For 16 crystals that contain bismuth I calculated the Poisson's ratio, heat capacity at 300 K and density with PBEsol, running the calculations in VASP. The table lists the results. The mean atomic mass follows from the chemical formula alone, so it is not a computed result.

```
crystal                Poisson's ratio  isobaric heat capacity at 300 K (J/(K·mol of atoms))  mean atomic mass (u)  density (g/cm³)
BiVO4 (I4_1/a)                   0.341                                                  19.7                    54            7.117
Li9Bi2Sb (Immm)                  0.187                                                  23.2                    50            4.650
Bi2SO2 (P-3m1)                   0.319                                                  23.6                    96            8.798
Sr2CaBiN (P4/mmm)                0.175                                                  23.8                    88            5.563
Ba2Mg4BiAs3 (Cm)                 0.221                                                  24.0                    81            4.764
YSc3Ni4Bi4 (P-43m)               0.251                                                  24.1                   108            8.900
Sc4BiSb3 (Pm-3m)                 0.283                                                  24.1                    94            6.276
Sc2BiSb (P4/mmm)                 0.284                                                  24.2                   105            6.885
NiBiSe (P2_13)                   0.299                                                  24.7                   116            9.897
Ca3Bi2 (P-3m1)                   0.308                                                  24.9                   108            5.291
CaAuBi (half-Heusler)            0.293                                                  25.0                   149            9.216
Bi4Te3 (R-3m)                    0.265                                                  25.0                   174            8.572
BaAgBi (P6_3/mmc)                0.241                                                  25.0                   151            7.875
TlBiSe2 (R-3m)                   0.272                                                  25.3                   143            8.240
TlBiTe2 (R-3m)                   0.251                                                  25.4                   167            8.221
K2AuBi (Cmcm)                    0.304                                                  25.6                   121            5.856
```

On the whole, a higher heat capacity at 300 K goes with a higher mean atomic mass in this table. K2AuBi has a higher heat capacity at 300 K than Bi4Te3 (25.6 J/(K·mol of atoms) against 25.0 J/(K·mol of atoms)), yet its mean atomic mass is lower (121 u against 174 u). Ba2Mg4BiAs3 is a further exception when compared with Bi2SO2. Its heat capacity at 300 K of 24.0 J/(K·mol of atoms) is higher than the 23.6 J/(K·mol of atoms) of Bi2SO2, and still its mean atomic mass of 81 u is lower than the 96 u of Bi2SO2. Ca3Bi2 and Bi4Te3 have nearly the same heat capacity at 300 K (24.9 J/(K·mol of atoms) and 25.0 J/(K·mol of atoms)), but clearly different mean atomic mass: 108 u against 174 u.